Computed electron affinity, ionisation energy and band gap for films that contain tin

The electron affinity, ionisation energy and band gap shown here for 13 films that contain tin were not measured but calculated, with r2SCAN+rVV10 as implemented in VASP. The crystal structures had been relaxed beforehand with r2SCAN.

```
crystal	crystal structure	film	electron affinity (eV)	ionisation energy (eV)	band gap (eV)
SnSiO4(010)	P2_12_12	7.4 Å	5.09	7.3	2.23
Cs2SnCl6(111)	Fm-3m	17.9 Å	3.83	7.1	3.28
HfSnO4(001)	P2_1/c	10.7 Å	4.00	7.0	3.00
SnO2(001)	Fd-3m	8.9 Å	4.95	6.5	1.58
BaAg2SnS4(010)	I222	3.6 Å	3.67	6.0	2.37
Sn3N4(0001)	P6_3/m	8.6 Å	5.65	5.9	0.30
BeSnAs2(110)	I-42d	7.9 Å	4.52	5.2	0.69
SiSn(11-20)	wurtzite	6.3 Å, H-capped	3.00	5.2	2.21
GeSnSeS(11-20)	R3m	4.0 Å	3.71	5.0	1.32
GeSnTeSe(11-20)	R3m	8.4 Å	4.04	5.0	0.93
SnPb2Se3(100)	I4/mmm	8.6 Å	3.68	4.7	1.06
SiGeSn(11-20)	P3m1	8.3 Å, H-capped	3.36	4.6	1.28
Si5Sn(010)	Imm2	11.9 Å, H-capped	3.62	4.4	0.78
```

The ionisation energy ranged from 4.4 eV for Si5Sn(010) to 7.3 eV for SnSiO4(010). A tendency was apparent for the band gap to be larger in crystals whose ionisation energy was higher. A comparison of Sn3N4(0001) and SiGeSn(11-20) gave a contrary result: Sn3N4(0001) had a higher ionisation energy (5.9 eV, against 4.6 eV for SiGeSn(11-20)), but its band gap was smaller (0.30 eV, against 1.28 eV).